### Results for crystals of space group Cmmm that contain germanium: lattice parameter c, bulk modulus and density

The 11 crystals of space group Cmmm that contain germanium in the table below were calculated with SevenNet-l3i5 in SevenNet, and for each we give the lattice parameter c, bulk modulus and density.

| crystal | c (Å) | bulk modulus (GPa) | density (g/cm³) |
|---|---|---|---|
| SiGeO4 | 2.79 | 241 | 5.189 |
| CrGeO4 | 2.97 | 220 | 5.309 |
| VGeO4 | 3.00 | 238 | 5.165 |
| HfGeO4 | 3.07 | 210 | 7.768 |
| GeSnO4 | 3.08 | 190 | 6.336 |
| ZrGeO4 | 3.10 | 204 | 5.464 |
| GeTeO4 | 3.16 | 179 | 6.064 |
| LuMgScGe2 | 4.06 | 76 | 6.323 |
| Ge4TeSe3 | 4.08 | 53 | 5.683 |
| LuYMgGe2 | 4.22 | 73 | 6.558 |
| LaLuMgGe2 | 4.36 | 68 | 6.782 |

Crystals with a higher bulk modulus mostly show a smaller lattice parameter c, although not every pair need follow this. One exception is given by VGeO4 and CrGeO4: the bulk modulus is higher for VGeO4 (238 GPa) than for CrGeO4 (220 GPa), while the lattice parameter c is larger for VGeO4 (3.00 Å) than for CrGeO4 (2.97 Å). Of all the entries, SiGeO4 reaches the highest bulk modulus (241 GPa), while Ge4TeSe3 has the lowest bulk modulus (53 GPa). Of the crystals listed, 7 contain oxygen. Their bulk modulus averages 212 GPa, against 68 GPa for the remaining ones.

Not all of these crystals are necessarily accessible in practice, since calculations of this kind cannot show whether they can be made, and some exist only on paper.